Computed values of surface energy, band gap and ionisation energy for films with (010) faces

Calculated values of surface energy, band gap and ionisation energy are given below for 17 films with (010) faces. All were obtained with PBEsol using VASP.

| crystal | crystal structure | film | surface energy (J/m²) | band gap (eV) | ionisation energy (eV) |
|---|---|---|---|---|---|
| Mg3Se2S(010) | Cmc2_1 | 3.6 Å | 0.418 | 3.24 | 6.2 |
| LiLa2TaO6(010) | P2_1/c | 11.5 Å | 1.094 | 3.49 | 5.6 |
| AlInBSb3(010) | Cm | 8.3 Å | 0.513 | 0.25 | 4.7 |
| Ge3Te2S(010) | Cm | 6.1 Å | 0.426 | 0.45 | 4.7 |
| Al3Ga2P5(010) | Cm | 5.8 Å | 1.005 | 0.39 | 5.6 |
| AlIn2Sb2P(010) | Imm2 | 8.8 Å | 0.543 | 0.38 | 4.5 |
| SbPO4(010) | P2_1/m | 18.2 Å | 0.179 | 3.58 | 6.8 |
| La2MgTiO6(010) | P2_1/c | 5.6 Å | 1.123 | 3.32 | 5.3 |
| Cs2RbKS6(010) | Cm | 7.6 Å | 0.227 | 1.67 | 4.4 |
| B4PN3(010) | Cm | 6.5 Å | 0.985 | 0.77 | 5.1 |
| GeSnTe2(010) | Cm | 6.4 Å | 0.434 | 0.27 | 4.5 |
| NbAlO4(010) | Pnc2 | 4.6 Å | 1.223 | 3.89 | 8.8 |
| Ga2In3As2P3(010) | Imm2 | 4.1 Å | 0.547 | 1.05 | 4.9 |
| Ga2AsP(010) | Cm | 17.6 Å | 0.696 | 1.11 | 5.0 |
| AlGa2N3(010) | Imm2 | 14.2 Å | 1.955 | 2.11 | 5.9 |
| LaBO3(010) | Pnma | 5.1 Å | 1.285 | 3.63 | 6.3 |
| Sc5GaN6(010) | C2/m | 14.1 Å | 2.774 | 0.43 | 3.5 |

The highest ionisation energy in the table is found for NbAlO4(010) (8.8 eV), the lowest for Sc5GaN6(010) (3.5 eV). The band gap is mostly larger where the ionisation energy is higher. Against this trend, the band gap of Al3Ga2P5(010) (0.39 eV) is smaller than that of Cs2RbKS6(010) (1.67 eV), even though the ionisation energy of Al3Ga2P5(010) (5.6 eV) is higher than that of Cs2RbKS6(010) (4.4 eV). The mean ionisation energy amounts to 6.6 eV among the 5 crystals that contain oxygen and to 4.9 eV among the rest.